### Films that contain oxygen: ionisation energy, band gap and electron affinity

In this exercise we look at 9 films that contain oxygen. Their ionisation energy, band gap and electron affinity were calculated with TPSS, using VASP, and are listed in the table. The crystal structures were relaxed beforehand with r2SCAN, a different method from the one used for these values.

<table>
<tr><th>crystal</th><th>crystal structure</th><th>film</th><th>ionisation energy (eV)</th><th>band gap (eV)</th><th>electron affinity (eV)</th></tr>
<tr><td>RbO(100)</td><td>Immm</td><td>4.2 Å</td><td>1.843</td><td>1.04</td><td>0.8</td></tr>
<tr><td>Cs2O(11-20)</td><td>R-3m</td><td>14.4 Å</td><td>2.059</td><td>0.99</td><td>1.1</td></tr>
<tr><td>NaSbO2(001)</td><td>C2/c</td><td>4.4 Å</td><td>4.907</td><td>2.75</td><td>2.2</td></tr>
<tr><td>Hf2N2O(101)</td><td>I4/mmm</td><td>11.2 Å</td><td>4.929</td><td>2.41</td><td>2.5</td></tr>
<tr><td>SiO2(001)</td><td>C2/c</td><td>13.7 Å</td><td>6.766</td><td>2.29</td><td>4.5</td></tr>
<tr><td>GeO2(101)</td><td>rutile</td><td>4.8 Å</td><td>8.204</td><td>3.56</td><td>4.6</td></tr>
<tr><td>In2O3(0001)</td><td>R-3c</td><td>7.3 Å</td><td>6.439</td><td>1.70</td><td>4.7</td></tr>
<tr><td>SiGeO4(100)</td><td>Cmmm</td><td>9.2 Å</td><td>7.842</td><td>2.91</td><td>4.9</td></tr>
<tr><td>SnO2(110)</td><td>rutile</td><td>6.8 Å</td><td>7.779</td><td>1.40</td><td>6.4</td></tr>
</table>

At the top of the range of band gap is GeO2(101) with 3.56 eV. At the bottom is Cs2O(11-20) with 0.99 eV. In most cases, a crystal with a larger band gap also has a higher ionisation energy. Against this tendency, NaSbO2(001) has a larger band gap than SnO2(110) (2.75 eV against 1.40 eV) and still a lower ionisation energy (4.907 eV against 7.779 eV).